Calculated maximum atomic spin moments for crystals that contain strontium

The values of maximum atomic spin moments shown here for 12 crystals that contain strontium were obtained from calculations with r2SCAN+rVV10, run in the unnamed plane-wave code. The crystal structures used here had been relaxed beforehand with PBE. The mean atomic mass depends only on the formula of a crystal and is therefore not part of the calculated results.

| crystal | max. spin moment of an atom (μB) | mean atomic mass (u) |
|---|---|---|
| SrRu2PbO6 (I-42m) | 1.127 | 59.30 |
| SrRu2PbO6 (Imm2) | 1.128 | 59.30 |
| SrRu2PbO6 (Pmma) | 1.132 | 59.30 |
| SrCaRu2O6 (I-42m) | 1.136 | 42.58 |
| SrVS3 (P6_3/mmc) | 1.145 | 46.95 |
| BaSrRu2O6 (I-42m) | 1.151 | 52.31 |
| Sr2NiWO6 (I4/m) | 1.678 | 51.38 |
| SrHfFe2O6 (P4/mmm) | 3.017 | 47.38 |
| SrZrFe2O6 (P4/mmm) | 3.095 | 38.65 |
| SrFe2SnO6 (P4/mmm) | 3.151 | 41.40 |
| Sr2HfFeO6 (Fm-3m) | 3.250 | 50.56 |
| SrMnF4 (I4/mcm) | 4.175 | 36.43 |

On the whole, maximum atomic spin moment and mean atomic mass move in opposite directions here: where the maximum atomic spin moment is larger, the mean atomic mass is mostly lower. The tendency does not hold for Sr2NiWO6 and SrCaRu2O6. Although the maximum atomic spin moment of Sr2NiWO6 is larger (1.678 μB compared with 1.136 μB), its mean atomic mass of 51.38 u is higher than the 42.58 u of SrCaRu2O6.